## Density, volume per atom and isotopically pure lattice thermal conductivity at 300 K across crystals that contain arsenic

The table lists density, volume per atom and isotopically pure lattice thermal conductivity at 300 K for 12 crystals that contain arsenic, calculated with PET-OMAD-S in UPET. The mean atomic mass column follows directly from each formula and was not calculated.

| crystal | density (g/cm³) | mean atomic mass (u) | volume per atom (Å³) | lattice thermal conductivity at 300 K, single isotopes (W/(m K)) |
|---|---|---|---|---|
| Al2BAs3 (Imm2) | 4.106 | 48.3 | 19.518 | 53.38 |
| AlBAs2 (P3m1) | 4.305 | 46.9 | 18.095 | 48.31 |
| Ga4AsP3 (P3m1) | 4.472 | 55.8 | 20.734 | 37.95 |
| Al4As3N (I-42m) | 3.812 | 43.3 | 18.881 | 27.66 |
| Ga3AlAs4 (I-42m) | 4.881 | 67.0 | 22.787 | 25.46 |
| Al2InAs3 (Imm2) | 4.444 | 65.6 | 24.506 | 17.83 |
| AlBSbAs (R3m) | 4.755 | 58.6 | 20.471 | 15.82 |
| Ga6SbAs4P (P3m1) | 5.205 | 72.6 | 23.150 | 15.37 |
| Al2In2As3P (Amm2) | 4.531 | 67.4 | 24.709 | 14.57 |
| CaAs2O6 (P-31m) | 4.491 | 31.8 | 11.747 | 13.36 |
| Ga2In4Sb3As3 (P3m1) | 5.581 | 99.1 | 29.476 | 7.00 |
| Al2In2BiAs3 (Amm2) | 5.413 | 89.7 | 27.508 | 5.86 |

Crystals with a higher isotopically pure lattice thermal conductivity at 300 K mostly have a lower density. An exception: the isotopically pure lattice thermal conductivity at 300 K of Ga3AlAs4 is higher than that of CaAs2O6 (25.46 W/(m K) against 13.36 W/(m K)), whereas its density is higher (4.881 g/cm³ against 4.491 g/cm³). The 3 crystals that contain boron have a mean isotopically pure lattice thermal conductivity at 300 K of 39.17 W/(m K), the others one of 18.34 W/(m K). Al2BAs3 has the highest isotopically pure lattice thermal conductivity at 300 K in the table, 53.38 W/(m K). The lowest isotopically pure lattice thermal conductivity at 300 K, 5.86 W/(m K), belongs to Al2In2BiAs3.